Hafnium-doped crystals that contain phosphorus: change in volume per atom and distance to the site's neighbours

Below are change in volume per atom and distance to the site's neighbours of 7 hafnium-doped crystals that contain phosphorus. All values were calculated in the unnamed code with r2SCAN.

```
crystal,crystal structure,defect,change in volume (%),mean distance to neighbours (Å)
Lu4Sb3P,Pm-3m,"Hf-doped, cell of 32 atoms",-1.29,2.9126
YP5,P2_1/m,"Hf-doped, cell of 36 atoms",-2.61,2.8359
Ta2AsP,Imm2,"Hf-doped, cell of 36 atoms",0.68,2.6124
TaP,I4_1md,"Hf-doped, cell of 36 atoms",0.62,2.5704
TaNbP2,Cm,"Hf-doped, cell of 36 atoms",0.67,2.5781
MoP,WC type,"Hf-doped, cell of 36 atoms",1.23,2.5244
GaP,zinc blende,"Hf-doped, cell of 32 atoms",1.75,2.4923
```

Hf-doped GaP has the largest change in volume per atom (1.75 %), Hf-doped YP5 the smallest change in volume per atom (-2.61 %). On the whole, the distance to the site's neighbours is smaller where the change in volume per atom is larger. Hf-doped Ta2AsP is an exception: its change in volume per atom is larger than that of Hf-doped TaP (0.68 % against 0.62 %), yet its distance to the site's neighbours is larger (2.6124 Å against 2.5704 Å).